The table below lists the formation energy and volume per atom of 18 crystals that contain boron, all calculated with PBE+D3(BJ) in VASP 6.6.1.

```
crystal              formation energy (eV/atom)  volume per atom (Å³)
GaB5PN5 (Cm)                             -0.884                11.960
InB7N8 (Amm2)                            -0.766                10.045
AlB6AsN6 (Fmm2)                          -0.686                10.764
GaB7P2N6 (Cm)                            -0.427                10.644
BPS4 (I222)                              -0.381                21.147
B4PN3 (P-6m2)                            -0.261                10.693
B2PN (Pmm2)                              -0.247                11.975
AlGa3B4P4N4 (P-6m2)                      -0.170                14.667
Al2B4SbN5 (Amm2)                         -0.123                13.203
AlB2P3 (P-6m2)                            0.062                15.364
ScB2As3 (P-3m1)                           0.098                15.675
B5Sb3N8 (P3m1)                            0.129                11.774
In2B4As3P3 (Amm2)                         0.222                18.029
InB2As3 (P-3m1)                           0.260                17.294
AlGa3B2P6 (P-6m2)                         0.321                17.751
B7SbP8 (P-6m2)                            0.355                15.938
AlBSb2 (P-3m1)                            0.371                21.881
InB6Sb7 (Fmm2)                            0.889                22.574
```

As a rule, crystals with a larger volume per atom also tend to have a higher formation energy, though the tendency is not strict. One exception is BPS4: its volume per atom of 21.147 Å³ is larger than that of B5Sb3N8 (11.774 Å³), but its formation energy, -0.381 eV/atom, is lower than the 0.129 eV/atom of B5Sb3N8. A useful split is between the 9 crystals that contain nitrogen and the others. The mean formation energy is -0.382 eV/atom for the former and 0.244 eV/atom for the latter. It is instructive to look at GaB5PN5 and B5Sb3N8. Their volume per atom hardly differs (11.960 Å³, 11.774 Å³), but the formation energy of GaB5PN5 is -0.884 eV/atom and that of B5Sb3N8 is 0.129 eV/atom.